## Calculated distance to the site's neighbours and change in volume per atom, germanium-doped crystals

Runs in VASP with PBEsol gave the distance to the site's neighbours and change in volume per atom of the 10 germanium-doped crystals listed in the table.

```
crystal   crystal structure                                                             defect  mean distance to neighbours (Å)  change in volume (%)
Cu4SbAs                P4mm                                         Ge-doped, cell of 24 atoms                             2.63                  -0.2
CoSi2                I4/mmm  Ge-doped, +1% biaxial strain in the (001) plane, cell of 24 atoms                             2.34                   0.6
AlInSbN                 R3m                                         Ge-doped, cell of 28 atoms                             2.50                  -2.3
In4SbP3               P-43m                                         Ge-doped, cell of 32 atoms                             2.56                  -1.4
Al2PN                   R3m                                         Ge-doped, cell of 28 atoms                             2.37                  -0.7
V6GaSi                 Pm-3                                         Ge-doped, cell of 32 atoms                             2.63                  -0.1
Al4SbP3                  Cm                                         Ge-doped, cell of 32 atoms                             2.44                  -0.3
AlIn3As4              P-43m                                         Ge-doped, cell of 32 atoms                             2.56                   0.1
Ti2SbP             P6_3/mmc                                         Ge-doped, cell of 32 atoms                             2.69                  -1.1
GaCuS2                 R-3m                                         Ge-doped, cell of 28 atoms                             2.54                   0.4
```

In this table, knowing the distance to the site's neighbours of a crystal said little about its change in volume per atom. The change in volume per atom ranged from -2.3 % for Ge-doped AlInSbN up to 0.6 % for Ge-doped CoSi2.